We consider 9 crystals that contain oxygen. Their mean nearest-neighbour distance and density, given in the table, are results of SevenNet-0 calculations carried out in SevenNet. It should be kept in mind that the mean atomic mass follows from the formula alone and is not a computed result.

| crystal | mean atomic mass (u) | mean nearest-neighbour distance (Å) | density (g/cm³) |
|---|---|---|---|
| HfSi3O8 (P-4m2) | 33 | 1.650 | 2.687 |
| KEuHfNbO6 (P4/nmm) | 56 | 2.192 | 6.712 |
| Y2HfSiO7 (Cm) | 45 | 1.866 | 5.036 |
| RbClO3 (R3m) | 34 | 1.822 | 2.874 |
| LiTiO2 (R-3m) | 22 | 2.081 | 3.908 |
| Li6AsPO8 (P23) | 17 | 1.800 | 2.753 |
| Sr2CaZr2O7 (I4mm) | 42 | 2.191 | 4.655 |
| K3Nb2BiO9 (P4mm) | 44 | 2.204 | 5.174 |
| KIO4 (I4_1/a) | 38 | 1.978 | 3.408 |

The largest mean nearest-neighbour distance in the table belongs to K3Nb2BiO9 (2.204 Å), the smallest to HfSi3O8 (1.650 Å). A general tendency may be observed here: the larger the mean nearest-neighbour distance, the higher, as a rule, the density. One exception is LiTiO2. Its mean nearest-neighbour distance of 2.081 Å exceeds the 1.866 Å of Y2HfSiO7, while its density, at 3.908 g/cm³, is lower than that of Y2HfSiO7, at 5.036 g/cm³. With mean nearest-neighbour distances of 2.192 Å and 2.191 Å, KEuHfNbO6 and Sr2CaZr2O7 are almost alike in this respect, yet the density is 6.712 g/cm³ for the one and 4.655 g/cm³ for the other.